### Results for point defects in crystals that contain nickel: change in volume per atom and distance to the site's neighbours

The values below are change in volume per atom and distance to the site's neighbours of 13 point defects in crystals that contain nickel, computed with PBEsol as implemented in the unnamed plane-wave code.

```json
[
  {"crystal": "CaNi4O8", "crystal structure": "R-3m", "defect": "Ag-doped, cell of 26 atoms", "change in volume (%)": 4.6, "mean distance to neighbours (Å)": 2.12},
  {"crystal": "CoNiSiGe", "crystal structure": "Pmn2_1", "defect": "12.5% Ga", "change in volume (%)": 2.1, "mean distance to neighbours (Å)": 2.60},
  {"crystal": "Al2Ni3Cu3", "crystal structure": "P-4m2", "defect": "Au-doped, cell of 32 atoms", "change in volume (%)": 2.1, "mean distance to neighbours (Å)": 2.59},
  {"crystal": "Fe3Ni4", "crystal structure": "R-3m", "defect": "16.7% Ga", "change in volume (%)": 1.7, "mean distance to neighbours (Å)": 2.49},
  {"crystal": "FeNi3", "crystal structure": "Cu3Au type", "defect": "Mg-doped, cell of 32 atoms", "change in volume (%)": 1.6, "mean distance to neighbours (Å)": 2.53},
  {"crystal": "Co5NiS8", "crystal structure": "F-43m", "defect": "Au-doped, cell of 56 atoms", "change in volume (%)": 1.5, "mean distance to neighbours (Å)": 2.33},
  {"crystal": "CoNi3Si4", "crystal structure": "Pm", "defect": "Al-doped, +2% biaxial strain in the (100) plane, cell of 32 atoms", "change in volume (%)": 1.2, "mean distance to neighbours (Å)": 2.55},
  {"crystal": "NiCu", "crystal structure": "P4/mmm", "defect": "Al-doped, cell of 32 atoms", "change in volume (%)": 0.8, "mean distance to neighbours (Å)": 2.50},
  {"crystal": "CoNiSi4", "crystal structure": "P4/nmm", "defect": "Ga-doped, cell of 48 atoms", "change in volume (%)": 0.5, "mean distance to neighbours (Å)": 2.55},
  {"crystal": "BaNiO2", "crystal structure": "Cmcm", "defect": "12.5% Al", "change in volume (%)": 0.3, "mean distance to neighbours (Å)": 1.85},
  {"crystal": "MnFe2Ni5Pd4", "crystal structure": "Pmm2", "defect": "10% Co", "change in volume (%)": -0.1, "mean distance to neighbours (Å)": 2.56},
  {"crystal": "FeNi6Pt", "crystal structure": "Fm-3m", "defect": "Co-doped, cell of 32 atoms", "change in volume (%)": -0.2, "mean distance to neighbours (Å)": 2.50},
  {"crystal": "NiSi2", "crystal structure": "fluorite", "defect": "Fe-doped, cell of 48 atoms", "change in volume (%)": -0.5, "mean distance to neighbours (Å)": 2.30}
]
```

Of all entries, CoNiSiGe with 12.5% Ga has the largest distance to the site's neighbours, 2.60 Å, and BaNiO2 with 12.5% Al the smallest, 1.85 Å. The change in volume per atom does not follow the distance to the site's neighbours in any clear way here. Au-doped Al2Ni3Cu3 and MnFe2Ni5Pd4 with 10% Co have nearly the same distance to the site's neighbours, 2.59 Å and 2.56 Å, but clearly different change in volume per atom: 2.1 % against −0.1 %.